**The band gap, lattice parameter c and volume per atom of crystals of space group I4_1/amd that contain oxygen**

Listed below are 6 crystals of space group I4_1/amd that contain oxygen with their band gap, lattice parameter c and volume per atom, each worked out in VASP with PBE+D3(BJ).

| crystal | band gap (eV) | c (Å) | volume per atom (Å³) |
|---|---|---|---|
| SiO2 | 6.013 | 8.4702 | 8.68 |
| H2O | 5.366 | 6.7658 | 6.23 |
| CaZnO2 | 2.401 | 8.6847 | 11.87 |
| MgZnO2 | 1.870 | 8.5485 | 9.62 |
| AuO2 | 0.000 | 9.5276 | 13.95 |
| MnO2 | 0.000 | 8.9600 | 10.41 |

Of all the crystals in the table, AuO2 has the largest lattice parameter c at 9.5276 Å, while H2O has the smallest lattice parameter c at 6.7658 Å. A larger lattice parameter c mostly goes with a larger volume per atom here, although the trend is not strict. MnO2 goes against this: its lattice parameter c is larger than that of CaZnO2 (8.9600 Å against 8.6847 Å), yet its volume per atom is smaller (10.41 Å³ against 11.87 Å³).